Calculated maximum gap near the Fermi level and maximum atomic spin moment for point defects in crystals that contain magnesium

Using SIESTA 5.4.2 at the vdW-DF-cx level, we have calculated the maximum gap near the Fermi level and maximum atomic spin moment of 7 point defects in crystals that contain magnesium, and the table below sets them side by side. The crystal structures used here had been relaxed beforehand with PBEsol.

| crystal | crystal structure | defect | max. gap near the Fermi level (eV) | max. spin moment of an atom (μB) |
|---|---|---|---|---|
| MgZnSeS | P3m1 | Mg interstitial, cell of 49 atoms | 1.261 | 0.0 |
| Mg2HfSiO6 | R3 | Ga-doped, cell of 40 atoms | 4.797 | 0.1 |
| MgCdSn2O6 | R3 | Ga-doped, cell of 40 atoms | 1.739 | 0.1 |
| Mg2SeS | C2/m | P-doped, −2.4% biaxial strain in the (11-20) plane, cell of 36 atoms | 1.677 | 0.4 |
| MgSiO3 | Pnma | Si vacancy, cell of 39 atoms | 5.646 | 0.4 |
| MgCO3 | R-3c | H-doped, cell of 30 atoms | 4.142 | 0.5 |
| MgZn5O6 | P3m1 | Cu-doped, cell of 36 atoms | 0.446 | 0.5 |

Of the crystals in the table, the Si vacancy in MgSiO3 has the largest maximum gap near the Fermi level, 5.646 eV, and Cu-doped MgZn5O6 the smallest, 0.446 eV. Within this set of crystals, the maximum gap near the Fermi level and the maximum atomic spin moment vary without any clear connection between them.